## Computed volume per atom and effective hole mass for a set of crystals of space group R3m

For 11 crystals of space group R3m, the volume per atom and effective hole mass were computed with PBE+D3(BJ). The program used was VASP. The table summarises the results.

```
crystal,volume per atom (Å³),hole mass (mₑ)
LuAgH2F2,14.054,0.55
YVBr2N2,17.941,1.83
GaInTeSe,29.571,0.12
LuAgTeSe,24.776,0.23
Sc4SbAs3Te4Se8,24.581,0.16
Ga4TeSeS2,24.108,0.26
Sb3AsTe5S,28.835,0.15
LiInH2F2,11.056,0.85
MnBi2Te2Se2,27.843,0.13
GaIn3Se2S2,26.468,0.22
MoSe2,19.696,0.89
```

The table suggests an inverse connection between effective hole mass and volume per atom. Crystals with a larger effective hole mass usually show a smaller volume per atom. The tendency does not hold for every pair. Compare YVBr2N2 and LiInH2F2: YVBr2N2 has the larger effective hole mass (1.83 mₑ against 0.85 mₑ), while its volume per atom is larger (17.941 Å³ against 11.056 Å³). It is useful to divide the table into two groups. For the 6 crystals that contain tellurium, the mean volume per atom is 26.619 Å³. For the other crystals it is 17.843 Å³.